## Shear modulus and longitudinal speed of sound of crystals that contain tantalum: calculated values

I ran PET-OMAD-S calculations in UPET for 8 crystals that contain tantalum, and the table gives their shear modulus and longitudinal speed of sound.

| crystal | structure | shear modulus (GPa) | longitudinal speed of sound (km/s) |
|---|---|---|---|
| Ta2CuRu | P4mm | 73.9 | 4.7 |
| Ti3Ta3Cu2Ru4 | P-3m1 | 42.5 | 4.8 |
| YTaO4 | I4_1/amd | 41.6 | 5.4 |
| HfTaVN3 | P3m1 | 115.5 | 5.8 |
| TiTa2Si6 | C222 | 118.6 | 6.5 |
| Ta3Nb2N5 | Amm2 | 197.1 | 6.8 |
| Ta3Mo3CN5 | P2 | 187.0 | 6.9 |
| Ta2AlB6 | R-3m | 162.1 | 7.0 |

In this set, Ta3Nb2N5 has the highest shear modulus and YTaO4 the lowest shear modulus, with values of 197.1 GPa and 41.6 GPa. The shear modulus and the longitudinal speed of sound tend to move together in this set: crystals with a higher shear modulus usually have a higher longitudinal speed of sound. Ta2CuRu does not follow this: its shear modulus is higher than that of YTaO4 (73.9 GPa against 41.6 GPa), yet its longitudinal speed of sound is lower (4.7 km/s against 5.4 km/s). Comparing Ta3Nb2N5 with Ta2AlB6 gives another exception, since for Ta3Nb2N5 a higher shear modulus (197.1 GPa against 162.1 GPa) comes together with a longitudinal speed of sound that is lower (6.8 km/s against 7.0 km/s).